### Table of mean nearest-neighbour distance, elastic constant C44 and elastic constant C12: crystals that contain titanium

Using VASP, the mean nearest-neighbour distance, elastic constant C44 and elastic constant C12 of 6 crystals that contain titanium were calculated with PBE. The results are set out in the table below.

| crystal | mean nearest-neighbour distance (Å) | C44 (GPa) | C12 (GPa) |
|---|---|---|---|
| TiAs (P6_3/mmc) | 2.5680 | 114.4 | 75 |
| Ba2ZrTiO6 (P4/mmm) | 2.2007 | 97.9 | 88 |
| BaSr2TiSn2O9 (P-3m1) | 2.1791 | 88.8 | 88 |
| TiZn3 (Cu3Au type) | 2.7744 | 74.0 | 87 |
| YTiO3 (cubic perovskite) | 2.1040 | 36.5 | 112 |
| CaTiTeO2 (P4/mmm) | 2.3437 | 19.6 | 112 |

There is a tendency for mean nearest-neighbour distance and elastic constant C12 to run in opposite directions: a larger mean nearest-neighbour distance generally comes with a lower elastic constant C12. Not every pair fits, however. For CaTiTeO2 and BaSr2TiSn2O9 the mean nearest-neighbour distance is 2.3437 Å and 2.1791 Å, and the elastic constant C12 is 112 GPa and 88 GPa, so the larger mean nearest-neighbour distance here goes with the higher elastic constant C12.